### Density and volume per atom across a set of crystals of three elements

SevenNet was used with SevenNet-l3i5 to calculate density and volume per atom. The calculations cover 17 crystals of three elements. The table below gives the results. The chemical formula alone gives the mean atomic mass. It is listed for reference, not as a calculated result.

```
crystal                    density (g/cm³)  volume per atom (Å³)  mean atomic mass (u)
Sn2SeS (P4/nmm)                       5.49                  26.4                  87.1
AlBN2 (Pmn2_1)                        3.35                   8.1                  16.5
InAuSe (P4/mmm)                       7.16                  30.2                 130.3
Fe4CoPt5 (P4/mmm)                    15.08                  13.8                 125.8
CoCuPt2 (Pmmm)                       15.80                  13.5                 128.2
ZnNiB (Pmn2_1)                        6.85                  10.9                  45.0
ZrHf2O6 (Immm)                        9.08                  11.1                  60.5
In8AsN7 (Cm)                          6.50                  17.4                  68.2
ZnAl2O4 (spinel)                      4.45                   9.8                  26.2
AlGa3O6 (Pm)                          5.34                  10.3                  33.2
Ga4InAs5 (I-4m2)                      5.12                  24.9                  76.8
TiTaN2 (P3m1)                         8.41                  12.7                  64.2
HfTiN2 (P4/mmm)                       9.80                  10.8                  63.6
WMoN (Imma)                          13.30                  12.2                  97.9
NbPbO3 (cubic perovskite)             8.29                  14.0                  69.6
Zr3HfO8 (P-42m)                       6.91                  11.6                  48.3
AlHO2 (Pa-3)                          3.62                   6.9                  15.0
```

- For InAuSe, the volume per atom is 30.2 Å³. No other crystal in the table reaches this value. At the other end, AlHO2 has the smallest volume per atom, 6.9 Å³.
- The mean atomic mass and the volume per atom mostly rise together. Where the mean atomic mass is higher, the volume per atom is usually larger too.
- CoCuPt2 and Ga4InAs5 are an example of an exception. Although the mean atomic mass of CoCuPt2 is higher, at 128.2 u against 76.8 u, its volume per atom is smaller, at 13.5 Å³ against 24.9 Å³.
- The mean atomic mass is almost equal for InAuSe (130.3 u) and CoCuPt2 (128.2 u). The volume per atom, however, is 30.2 Å³ for the first and 13.5 Å³ for the second.
- Averaged over the 3 crystals that contain indium, the volume per atom is 24.2 Å³. Averaged over the others, it is 12.3 Å³.